## Calculated maximum atomic spin moment, degree of spin polarisation near the Fermi level and density of states near the Fermi level of crystals that contain yttrium

Listed are 11 crystals that contain yttrium with their maximum atomic spin moment, degree of spin polarisation near the Fermi level and density of states near the Fermi level, as calculated with PBE in FLEUR. The crystal structures were relaxed beforehand with PBEsol.

```
crystal	max. spin moment of an atom (μB)	degree of spin polarisation (%)	DOS within 0.2 eV of the Fermi level (states/eV per atom)
YHfFe4 (F-43m)	1.84	14	0.688
YZrFe4 (F-43m)	1.83	15	0.728
YMnSi (P4/nmm)	1.95	41	0.772
YNbFe4 (F-43m)	1.78	19	0.822
YMnGa (P4/nmm)	2.47	44	0.897
YFe2 (cubic Laves)	1.79	1	0.956
Gd2YO2 (I4/mmm)	6.89	24	1.024
YCoNi4 (Cmmm)	1.40	56	1.142
YCo5 (P6/mmm)	1.54	77	1.517
TbYAl4 (P6/mmm)	5.97	76	1.760
ErYAg6 (R-3m)	2.44	81	2.438
```

The density of states near the Fermi level ranges from 0.688 states/eV per atom for YHfFe4 to 2.438 states/eV per atom for ErYAg6. Crystals with a higher density of states near the Fermi level generally have a higher degree of spin polarisation near the Fermi level. Although the density of states near the Fermi level of YFe2 is higher than that of YMnSi (0.956 states/eV per atom against 0.772 states/eV per atom), its degree of spin polarisation near the Fermi level is lower (1 % against 41 %). Gd2YO2 and YMnGa also depart from the tendency: Gd2YO2 has the higher density of states near the Fermi level (1.024 states/eV per atom against 0.897 states/eV per atom), yet its degree of spin polarisation near the Fermi level is lower (24 % against 44 %). For the 4 crystals that contain iron, the mean density of states near the Fermi level is 0.798 states/eV per atom, against 1.364 states/eV per atom for the others.